### A table of surface energy and mean nearest-neighbour distance for films that contain nickel

Here we compare 8 films that contain nickel by their surface energy and mean nearest-neighbour distance. Every value comes from a MACE-MPA-0 calculation in MACE 0.3.16.

```
crystal          crystal structure    film  surface energy (J/m²)  mean nearest-neighbour distance (Å)
NiSbSe(001)                  P2_13  12.1 Å                    0.5                                 2.46
NiPdSiGe(110)                 Pmm2   9.3 Å                    0.7                                 2.46
GaNi2Bi(100)                Pmn2_1   6.1 Å                    1.0                                 2.47
NiAu(10-10)                   R-3m   5.7 Å                    1.1                                 2.54
Ce2NiSi3(11-20)              P-6m2   4.0 Å                    1.2                                 2.45
NiPtSiGe(010)               Pmc2_1  17.6 Å                    1.5                                 2.38
NiCu5(100)                    C2/m   3.8 Å                    1.6                                 2.45
NbNi4P2(001)              P4_2/mnm   3.5 Å                    1.9                                 2.32
```

Sort the crystals by mean nearest-neighbour distance, and their surface energies mostly run the other way. With a mean nearest-neighbour distance of 2.54 Å, NiAu(10-10) outranks NiSbSe(001) at 2.46 Å. Its surface energy, however, comes out higher: 1.1 J/m² for NiAu(10-10) against 0.5 J/m² for NiSbSe(001). No crystal here has a surface energy above that of NbNi4P2(001), 1.9 J/m², and none falls below that of NiSbSe(001), 0.5 J/m².